For 10 films that contain gallium, the electron affinity and mean nearest-neighbour distance were computed with PBE. The program used was VASP 6.6.1. The table summarises the results.

| crystal | crystal structure | film | electron affinity (eV) | mean nearest-neighbour distance (Å) |
|---|---|---|---|---|
| Al2Ga2SbAs3(11-20) | R3m | 6.2 Å | 4.78 | 2.50 |
| Al2GaSb3(11-20) | P3m1 | 6.6 Å | 4.73 | 2.69 |
| Al3Ga2InSb6(100) | C2 | 6.7 Å | 4.56 | 2.70 |
| AlGa4Sb5(100) | Imm2 | 6.6 Å | 4.53 | 2.69 |
| GaP(11-20) | R-3m | 3.9 Å | 4.31 | 2.26 |
| ScGaIn2O6(11-20) | P-6m2 | 6.9 Å | 4.18 | 2.00 |
| Ga3AlN4(010) | Cm | 4.8 Å | 4.16 | 1.87 |
| Al3GaPN3(11-20) | P3m1 | 8.3 Å | 3.92 | 1.93 |
| Cs2GaAgF6(110) | Fm-3m | 9.5 Å | 3.76 | 2.21 |
| Sc5GaN6(100) | C2/m | 6.8 Å | 2.81 | 2.17 |

The mean nearest-neighbour distance ranges from 1.87 Å for Ga3AlN4(010) to 2.70 Å for Al3Ga2InSb6(100). Broadly speaking, the electron affinity increases with the mean nearest-neighbour distance in this set, so that a larger mean nearest-neighbour distance generally means a larger electron affinity. The tendency does not hold for every pair. Compare Sc5GaN6(100) and Ga3AlN4(010): Sc5GaN6(100) has the larger mean nearest-neighbour distance (2.17 Å against 1.87 Å), while its electron affinity is smaller (2.81 eV against 4.16 eV).